## Computed bulk modulus, Debye temperature, longitudinal speed of sound and lattice parameter c across crystals of space group C2/m that contain chlorine

Here you will find 7 crystals of space group C2/m that contain chlorine with their bulk modulus, Debye temperature, longitudinal speed of sound and lattice parameter c, each value calculated using SevenNet-0 as implemented in SevenNet.

```
crystal       bulk modulus (GPa)  elastic Debye temperature (K)  longitudinal speed of sound (km/s)   c (Å)
Na6I5Cl                       15                         151.52                                2.69   7.807
Cs3Mg3Br7Cl2                  16                         144.55                                2.63  10.666
Na3LiH8Cl4O4                  20                         338.01                                4.39   8.306
NaLi3H8Cl4O4                  24                         358.54                                4.69   7.715
Ba2SiN2Cl2                    27                         191.30                                3.38   7.572
MnBiS2Cl                      35                         206.18                                3.27   9.440
Sr2SiN2Cl2                    40                         268.00                                4.46   7.232
```

Crystals with a higher longitudinal speed of sound tend to have a smaller lattice parameter c, though the trend has exceptions. There are exceptions, Na3LiH8Cl4O4 among them. Its longitudinal speed of sound (4.39 km/s) is higher than that of Na6I5Cl (2.69 km/s), while its lattice parameter c (8.306 Å) is larger than that of Na6I5Cl (7.807 Å). The largest lattice parameter c in the table belongs to Cs3Mg3Br7Cl2, at 10.666 Å. At the other end, Sr2SiN2Cl2 has the smallest lattice parameter c, at 7.232 Å.